Young's modulus, volume per atom and longitudinal speed of sound for a set of crystals of three elements

The Young's modulus, volume per atom and longitudinal speed of sound of 12 crystals of three elements were computed with SevenNet-0 in SevenNet. The table collects the results.

| crystal | structure | Young's modulus (GPa) | volume per atom (Å³) | longitudinal speed of sound (km/s) |
|---|---|---|---|---|
| InAg2Au | P3m1 | 26 | 19.69 | 2.7 |
| AlCuAg | P3m1 | 58 | 15.19 | 4.3 |
| SnPb3S4 | Pm-3m | 58 | 26.52 | 3.4 |
| GdSiO | R-3m | 77 | 17.64 | 4.2 |
| TiNiGe | half-Heusler | 93 | 15.28 | 5.4 |
| Rb2Sn2O5 | P4/mmm | 98 | 16.96 | 4.9 |
| Al2CoPt | P4/mmm | 100 | 13.12 | 4.7 |
| Hf2SeN2 | P-3m1 | 144 | 15.09 | 4.8 |
| AlCoNi | P3m1 | 155 | 11.78 | 5.9 |
| NiAs2O6 | P-31m | 169 | 10.24 | 6.4 |
| Ge2SnN4 | R3m | 222 | 11.46 | 6.7 |
| Zr3VC4 | Pm-3m | 361 | 12.35 | 8.4 |

At 361 GPa, the Young's modulus of Zr3VC4 is the highest in the set. The Young's modulus of InAg2Au is the lowest, at 26 GPa. Crystals with a higher Young's modulus mostly have a higher longitudinal speed of sound as well. Al2CoPt and TiNiGe go against this tendency. The Young's modulus of Al2CoPt is higher (100 GPa against 93 GPa), yet its longitudinal speed of sound is lower (4.7 km/s against 5.4 km/s).